The table brings together 15 crystals of three elements and their density and volume per atom, every figure the result of a calculation with PBE, run in VASP.

| crystal | structure | density (g/cm³) | volume per atom (Å³) |
|---|---|---|---|
| In8AuSb | C222 | 7.455 | 27.558 |
| CaLi2Si | Heusler | 1.928 | 17.664 |
| Al3Sb2P | Cm | 3.682 | 26.720 |
| K2TaCl6 | Fm-3m | 3.051 | 28.531 |
| MnNi5Pt6 | P4/mmm | 15.411 | 13.639 |
| LuTiSi | P4/nmm | 7.102 | 19.555 |
| NbVO4 | I4_1md | 5.162 | 11.143 |
| SiSn3C4 | P-43m | 6.095 | 14.721 |
| AlTlH4 | P4/mmm | 5.258 | 12.391 |
| ZrTiN2 | R3m | 5.050 | 13.738 |
| La3ScO6 | Amm2 | 5.820 | 15.910 |
| Zn2SeS | Pmn2_1 | 4.598 | 21.828 |
| NbMnSi | P-62m | 7.064 | 13.786 |
| Mg2Hf3O8 | P6_3mc | 7.206 | 12.623 |
| AgAu5Sn6 | P-3m1 | 10.523 | 23.735 |

Of all the crystals here, K2TaCl6 has the largest volume per atom, at 28.531 Å³, and NbVO4 the smallest volume per atom, at 11.143 Å³. Plotting the volume per atom against the density for these crystals would give a scatter with no clear trend.

Density follows directly from two numbers: the mean atomic mass and the volume per atom. Dividing the first, in u, by the second, in Å³, and multiplying by 1.6605 gives the density in g/cm³. If the table is split in two, the 3 crystals that contain oxygen average 13.225 Å³ in volume per atom, while the remaining ones average 19.489 Å³. PBE typically predicts slightly larger volumes than experiment, and hence slightly lower densities.